Calculated density of states near the Fermi level, change in volume per atom and distance to the site's neighbours are given for 16 point defects in crystals that contain tellurium, using r2SCAN as implemented in the unnamed plane-wave code.

```
crystal        crystal structure                      defect  DOS within 0.4 eV of the Fermi level (states/eV per atom)  change in volume (%)  mean distance to neighbours (Å)
CdCu2SnTe2Se2               Fmm2  Ag-doped, cell of 32 atoms                                                      0.123                  1.53                           2.6950
CoTe2                       Pnnm  Zn-doped, cell of 24 atoms                                                      0.692                  3.04                           2.7492
ZrTe                     WC type   P-doped, cell of 36 atoms                                                      0.292                 -1.14                           2.7614
Mg4CdTe4Se                  R-3m  As-doped, cell of 30 atoms                                                      0.221                 -1.63                           2.7682
PdTe2                  CdI2 type                     5.56% I                                                      0.471                  0.82                           2.8196
Ag4TeSe5                    I4/m  Cl-doped, cell of 30 atoms                                                      0.430                  0.78                           2.8655
PdTe                   NiAs type  Cl-doped, cell of 32 atoms                                                      0.513                 -0.55                           2.8986
CrTe                   NiAs type                    8.33% Br                                                      0.402                  0.32                           2.9362
ScInTe2                      R3m  Bi-doped, cell of 28 atoms                                                      0.141                 -0.29                           3.0321
GaIn3Te4                     P-1  Cd-doped, cell of 32 atoms                                                      0.376                 -0.53                           3.0552
GaTe                   rock salt   I-doped, cell of 32 atoms                                                      0.390                  1.26                           3.0608
CdSnTe3                      R3m                      25% Sb                                                      0.531                  0.07                           3.0888
GaInTe2                   P4/mmm                      25% Pb                                                      0.401                  2.36                           3.1266
InTe                   rock salt  Bi-doped, cell of 32 atoms                                                      0.436                  1.30                           3.1590
In4Te3                      R-3m                    8.33% Cl                                                      0.392                  0.66                           3.2102
Lu8Te                      P-62m   W-doped, cell of 27 atoms                                                      0.854                 -2.62                           3.4207
```

We find the smallest change in volume per atom for W-doped Lu8Te, -2.62 %, and the largest for Zn-doped CoTe2, 3.04 %. No clear relation between change in volume per atom and distance to the site's neighbours is apparent in this table.